We calculated the gap between filled and empty levels and defect formation energy of 18 zirconium vacancies with r2SCAN. The calculations were run in the unnamed code, and the results are collected in the table below.

```
crystal	crystal structure	defect	gap between filled and empty levels (eV)	defect formation energy (eV)
ZrSeS	–	Zr vacancy (next to 2 S and 4 Se), sheet, cell of 35 atoms	1.159	7.136
ZrHfTeS3	–	Zr vacancy, sheet, cell of 35 atoms	0.646	6.455
ZrSO	P4/nmm	Zr vacancy, cell of 47 atoms	0.000	11.107
Zr3Hf3N4O6	Cm	Zr vacancy (site 3 of 3), cell of 31 atoms	0.419	13.538
Y2Zr2O7	Fd-3m	Zr vacancy, cell of 43 atoms	0.141	16.791
Ba3Zr2O7	I4/mmm	Zr vacancy, cell of 23 atoms	0.000	16.895
ZrTi3O8	Pmm2	Zr vacancy, cell of 47 atoms	2.347	14.520
ScZrAgSe4	Imma	Zr vacancy, cell of 27 atoms	0.000	7.662
Zr3GeO8	I-42m	Zr vacancy (8-fold site), cell of 47 atoms	0.315	18.333
ScZrAgS4	Imma	Zr vacancy, cell of 27 atoms	0.000	9.555
ZrGeTe4	Cmc2_1	Zr vacancy, cell of 35 atoms	0.000	5.358
BaZrS3	Pnma	Zr vacancy, cell of 39 atoms	1.187	7.695
Ba4Zr3SnO12	P4/mmm	Zr vacancy (site 1 of 2), cell of 39 atoms	0.000	17.790
ZrO2	P4_2/nmc	Zr vacancy, cell of 47 atoms	0.979	17.016
ZrHf3O8	P-42m	Zr vacancy, cell of 47 atoms	4.181	14.725
Zr2Sn2SeS7	Cm	Zr vacancy (next to 5 S and 1 Se), cell of 23 atoms	0.971	6.436
Li2ZrTeO6	R3	Zr vacancy, cell of 39 atoms	0.000	17.065
Sr2ZrTiO6	I4/m	Zr vacancy, cell of 39 atoms	0.000	16.612
```

The Zr vacancy in ZrO2 and the Zr vacancy in Zr2Sn2SeS7 have nearly the same gap between filled and empty levels (0.979 eV and 0.971 eV), but clearly different defect formation energies: 17.016 eV and 6.436 eV. The defect formation energy does not follow the gap between filled and empty levels in any clear way across the crystals listed.

These energies describe neutral defects, where atoms are exchanged with the pure elements.